Point defects in crystals that contain copper compared by distance to the site's neighbours, change in volume per atom and density of states near the Fermi level

For 13 point defects in crystals that contain copper, the table gives distance to the site's neighbours, change in volume per atom and density of states near the Fermi level. The values come from r2SCAN calculations that I run in VASP.

| crystal | crystal structure | defect | mean distance to neighbours (Å) | change in volume (%) | DOS within 0.4 eV of the Fermi level (states/eV per atom) |
|---|---|---|---|---|---|
| Mg6CuSb | Amm2 | 8.33% In | 3.113 | -0.038 | 0.307 |
| Cu3Au3Sn5Bi | P3m1 | 11.1% Ag | 2.868 | 0.033 | 0.351 |
| Nb2AlCu | Pmmm | 25% Ga, −0.5% biaxial strain in the (001) plane | 2.826 | 0.109 | 0.572 |
| CuAu2Sn3 | P-31m | 25% Ga | 2.815 | 1.256 | 0.376 |
| Al5Cu | P-3m1 | Ge-doped, cell of 24 atoms | 2.771 | 0.293 | 0.365 |
| Cu5AuSn6 | P-3m1 | 5.56% Sb | 2.769 | 0.069 | 0.309 |
| Cu2Sb | P4/nmm | 12.5% Sn | 2.755 | -0.316 | 0.280 |
| ZrCuSiAs | P4/nmm | Ge-doped, cell of 32 atoms | 2.622 | -0.274 | 0.180 |
| TaNbCo3Cu3 | P-6m2 | 16.7% Mn | 2.573 | -0.662 | 0.624 |
| NiCu | P4/mmm | Pd-doped, cell of 32 atoms | 2.553 | 1.500 | 1.387 |
| LaCu2Si2 | I4/mmm | As-doped, cell of 25 atoms | 2.552 | 0.709 | 0.231 |
| SrCu2As2 | P-3m1 | 25% S | 2.455 | -2.331 | 0.514 |
| GaCuSn2O6 | R3 | Hg-doped, cell of 40 atoms | 2.377 | 2.353 | 0.553 |

The distance to the site's neighbours ranges from 2.377 Å for Hg-doped GaCuSn2O6 up to 3.113 Å for Mg6CuSb with 8.33% In. The distance to the site's neighbours tells you little about the density of states near the Fermi level here. The two show no clear link in this table.